The following table covers 13 point defects in crystals that contain tin and gives their outward shift of the neighbours, maximum shift of a host atom and defect formation energy as calculated with PET-OMAD-S in UPET 0.3.1.

\begin{tabular}{lrrrrr}
\hline
crystal & crystal structure & defect & mean outward shift of neighbours (Å) & max. shift of a host atom (Å) & defect formation energy (eV) \\
\hline
Ge2SnS3 & P3m1 & Ge vacancy (site 1 of 2), cell of 23 atoms & 0.09 & 0.154 & 0.31 \\
Ge3Sn & Cm & Ge-on-Sn antisite (next to 3 Ge and 1 Sn), cell of 24 atoms & -0.12 & 0.139 & -0.22 \\
Si4Ge5Sn & I-4 & Ge vacancy (next to 4 Si), cell of 39 atoms & -0.53 & 0.549 & 2.91 \\
Sn4TeS7 & – & S vacancy (site 3 of 3), sheet, cell of 35 atoms & 0.34 & 0.339 & 1.57 \\
Cu3AuSn4 & P2/m & Sn-on-Cu antisite (site 1 of 3), cell of 32 atoms & 0.17 & 0.222 & 0.79 \\
CdSn2Te3 & P-3m1 & Te-on-Cd antisite, cell of 24 atoms & 0.11 & 0.110 & 0.96 \\
SiGe7Sn4 & P3m1 & Sn vacancy (site 2 of 4), cell of 35 atoms & -0.66 & 0.718 & 1.86 \\
SnPbSeS & R3m & S-on-Se antisite, cell of 28 atoms & -0.06 & 0.072 & -0.02 \\
Si3Ge4Sn3 & Cm & Sn-on-Ge antisite (next to 2 Ge, 1 Si and 1 Sn), cell of 30 atoms & 0.13 & 0.161 & 0.12 \\
CdHgSnS4 & I-4 & Cd-on-Hg antisite, cell of 35 atoms & -0.01 & 0.016 & -0.85 \\
SiGe2Sn & Pmm2 & Si-on-Ge antisite (next to 2 Ge and 2 Si), cell of 32 atoms & -0.05 & 0.048 & 0.06 \\
Mg3Sn & P6\_3/mmc & Sn-on-Mg antisite, cell of 24 atoms & 0.02 & 0.133 & -0.13 \\
BaCdSnH2 & P3m1 & Sn-on-Cd antisite, cell of 40 atoms & -0.29 & 0.289 & 0.39 \\
\hline
\end{tabular}

A larger maximum shift of a host atom usually goes with a higher defect formation energy in this set. The Sn-on-Ge antisite in Si3Ge4Sn3 and the Te-on-Cd antisite in CdSn2Te3 go the other way. The Sn-on-Ge antisite in Si3Ge4Sn3 has the larger maximum shift of a host atom, 0.161 Å against 0.110 Å, and still its defect formation energy is lower, 0.12 eV against 0.96 eV. The Si-on-Ge antisite in SiGe2Sn and the Ge-on-Sn antisite in Ge3Sn form another counterexample. The Ge-on-Sn antisite in Ge3Sn carries the larger maximum shift of a host atom of the two, 0.139 Å to 0.048 Å, yet the Ge-on-Sn antisite in Ge3Sn ends up with a lower defect formation energy, -0.22 eV versus 0.06 eV. We treat the defects as neutral and take their energies for atoms exchanged with the pure elements.